For 16 crystals that contain selenium, the elastic constant C33, density, Young's modulus and bulk modulus given here were computed with PET-MAD-S 1.6+D3(BJ), using UPET.

```json
[
  {"crystal": "MgZn4SeS4", "structure": "R3m", "C33 (GPa)": 130.68, "density (g/cm³)": 4.0, "Young's modulus (GPa)": 74, "bulk modulus (GPa)": 70.4},
  {"crystal": "MgZn6Se7", "structure": "R3m", "C33 (GPa)": 113.61, "density (g/cm³)": 5.0, "Young's modulus (GPa)": 72, "bulk modulus (GPa)": 60.9},
  {"crystal": "HfSnSe2S2", "structure": "P-3m1", "C33 (GPa)": 52.35, "density (g/cm³)": 6.0, "Young's modulus (GPa)": 63, "bulk modulus (GPa)": 41.1},
  {"crystal": "Zr4SeS7", "structure": "P3m1", "C33 (GPa)": 42.32, "density (g/cm³)": 4.0, "Young's modulus (GPa)": 62, "bulk modulus (GPa)": 39.1},
  {"crystal": "Sn4SeS7", "structure": "P3m1", "C33 (GPa)": 37.17, "density (g/cm³)": 4.6, "Young's modulus (GPa)": 56, "bulk modulus (GPa)": 39.6},
  {"crystal": "Sn4Se3S5", "structure": "P3m1", "C33 (GPa)": 36.88, "density (g/cm³)": 5.0, "Young's modulus (GPa)": 55, "bulk modulus (GPa)": 38.1},
  {"crystal": "Ga2SeS", "structure": "P6_3mc", "C33 (GPa)": 44.16, "density (g/cm³)": 4.5, "Young's modulus (GPa)": 54, "bulk modulus (GPa)": 36.5},
  {"crystal": "Mg2SeS", "structure": "P-4m2", "C33 (GPa)": 66.36, "density (g/cm³)": 2.8, "Young's modulus (GPa)": 51, "bulk modulus (GPa)": 53.4},
  {"crystal": "Mg7Se3S4", "structure": "R3m", "C33 (GPa)": 86.71, "density (g/cm³)": 2.7, "Young's modulus (GPa)": 50, "bulk modulus (GPa)": 54.2},
  {"crystal": "Ga2In2SeS3", "structure": "P3m1", "C33 (GPa)": 41.91, "density (g/cm³)": 4.6, "Young's modulus (GPa)": 47, "bulk modulus (GPa)": 33.6},
  {"crystal": "Al4Se3S", "structure": "P-6m2", "C33 (GPa)": 33.56, "density (g/cm³)": 3.3, "Young's modulus (GPa)": 47, "bulk modulus (GPa)": 32.0},
  {"crystal": "Ga3In5Se6S2", "structure": "P3m1", "C33 (GPa)": 42.98, "density (g/cm³)": 5.1, "Young's modulus (GPa)": 44, "bulk modulus (GPa)": 31.6},
  {"crystal": "AlCd2AgSe4", "structure": "I-42m", "C33 (GPa)": 63.06, "density (g/cm³)": 5.4, "Young's modulus (GPa)": 44, "bulk modulus (GPa)": 54.0},
  {"crystal": "Ga2In2TeSe3", "structure": "P3m1", "C33 (GPa)": 41.59, "density (g/cm³)": 5.4, "Young's modulus (GPa)": 42, "bulk modulus (GPa)": 29.3},
  {"crystal": "Ga2TeSe", "structure": "P-6m2", "C33 (GPa)": 24.46, "density (g/cm³)": 5.3, "Young's modulus (GPa)": 40, "bulk modulus (GPa)": 26.3},
  {"crystal": "In8Te2Se3S3", "structure": "P3m1", "C33 (GPa)": 39.14, "density (g/cm³)": 5.3, "Young's modulus (GPa)": 38, "bulk modulus (GPa)": 28.6}
]
```

As a rule, though with exceptions, a crystal whose Young's modulus is higher also has a higher bulk modulus. Not every pair follows it, however. For Ga2SeS the Young's modulus is 54 GPa and for AlCd2AgSe4 it is 44 GPa, so Ga2SeS has the higher Young's modulus, but its bulk modulus of 36.5 GPa is lower than the 54.0 GPa found for AlCd2AgSe4.